This table contains 12 films that contain aluminium with their work function and surface energy, calculated with PBEsol in VASP 6.6.1.

| crystal | crystal structure | film | work function (eV) | surface energy (J/m²) |
|---|---|---|---|---|
| AlCoCuW(110) | P4mm | 7.9 Å | 4.6 | 2.40 |
| Al3CoNi2(10-10) | P-3m1 | 7.0 Å | 4.5 | 2.21 |
| ZrAl3(100) | I4/mmm | 8.0 Å | 4.3 | 1.87 |
| Al3Ni2(0001) | P-3m1 | 9.7 Å | 4.1 | 1.84 |
| Al6CoNiCu2(11-20) | P3m1 | 6.1 Å | 4.7 | 1.70 |
| Al6NiPt3(11-20) | P3m1 | 8.3 Å | 4.8 | 1.65 |
| Al3Cu3Ru4(100) | C2/m | 14.5 Å | 4.1 | 1.55 |
| Al2NiAg(11-20) | R-3m | 8.4 Å | 4.4 | 1.44 |
| Y2Sc2AlPN4(010) | Imm2 | 6.8 Å | 3.1 | 1.17 |
| HfAl3(111) | Cu3Au type | 21.1 Å | 4.4 | 1.15 |
| Li2AlAg(110) | F-43m | 11.0 Å | 3.9 | 0.97 |
| Al2BiAs(11-20) | R3m | 6.4 Å | 4.8 | 0.55 |

In this table, surface energy does not follow work function in any clear way.